### Mean nearest-neighbour distance, effective hole mass and minimum direct gap for a set of crystals that contain strontium

Set out below are the mean nearest-neighbour distance, effective hole mass and minimum direct gap of 14 crystals that contain strontium. Every value was calculated with VASP 6.6.1, using r2SCAN.

| crystal | structure | mean nearest-neighbour distance (Å) | hole mass (mₑ) | minimum direct gap (eV) |
|---|---|---|---|---|
| SrCaSi | Pnma | 3.1149 | 0.497 | 0.7 |
| SrCa2As2 | P-3m1 | 2.9945 | 0.608 | 2.3 |
| SrMg2Sb2 | P-3m1 | 2.9785 | 0.260 | 2.1 |
| SrCaAsCl | Pmmm | 2.9150 | 0.203 | 0.5 |
| Sr4Sb2O | I4/mmm | 2.8609 | 0.316 | 1.5 |
| Sr6BiSbN2 | Fm-3m | 2.8220 | 0.238 | 0.6 |
| SrSe2 | I4/mmm | 2.6851 | 0.724 | 1.2 |
| SrCa2SbN | P4/mmm | 2.6764 | 0.216 | 0.6 |
| Sr3SiO | Imma | 2.6725 | 0.138 | 0.4 |
| SrGeTeS6 | P312 | 2.4645 | 1.791 | 0.6 |
| Na2SrSiS4 | I-42m | 2.3912 | 1.254 | 3.6 |
| Sr3HfSnO7 | I4mm | 2.1733 | 1.380 | 4.2 |
| BaSrZrTiO6 | F-43m | 2.1656 | 1.235 | 2.9 |
| SrGe6N8 | Imm2 | 1.8838 | 1.351 | 3.7 |

Taken as a whole, the table shows the effective hole mass increasing with the minimum direct gap, albeit not in every case. Compare SrCa2As2 with SrGeTeS6: the minimum direct gap is larger for SrCa2As2 (2.3 eV, against 0.6 eV), whereas the effective hole mass is smaller (0.608 mₑ, against 1.791 mₑ).